### Calculated transverse speed of sound and shear modulus of crystals of space group Cm

The table lists the transverse speed of sound and shear modulus of 12 crystals of space group Cm, calculated with EAM in LAMMPS.

| crystal | transverse speed of sound (km/s) | shear modulus (GPa) |
|---|---|---|
| TaAgW3 | 2.4 | 96.68 |
| Ni5Cu | 2.9 | 72.40 |
| CoNi4Cu | 2.8 | 71.16 |
| Co2Ni3Cu | 2.8 | 69.95 |
| Co4NiCu | 2.8 | 66.99 |
| CoNiCu | 2.7 | 66.29 |
| Co3NiCu2 | 2.7 | 65.43 |
| Ni2PdPt2 | 1.9 | 56.92 |
| FeCoNi4Pt3 | 2.0 | 55.41 |
| CoCu5Pt | 2.2 | 55.06 |
| Fe6CoNi2Pd2Pt | 2.1 | 46.84 |
| TaAgPt3 | 1.2 | 27.13 |

Highest value of shear modulus: TaAgW3, 96.68 GPa. Lowest value: TaAgPt3, 27.13 GPa. A higher transverse speed of sound generally goes with a higher shear modulus. Compare Co4NiCu with TaAgW3: the transverse speed of sound is 2.8 km/s and 2.4 km/s, so Co4NiCu has the higher transverse speed of sound. The shear modulus of Co4NiCu (66.99 GPa) is nevertheless lower than that of TaAgW3 (96.68 GPa). Likewise, CoCu5Pt has a higher transverse speed of sound than Ni2PdPt2 (2.2 km/s vs. 1.9 km/s) and nevertheless a lower shear modulus (55.06 GPa vs. 56.92 GPa). Averaged over the 5 crystals that contain platinum, the shear modulus is 48.27 GPa. Averaged over the others, it is 72.70 GPa.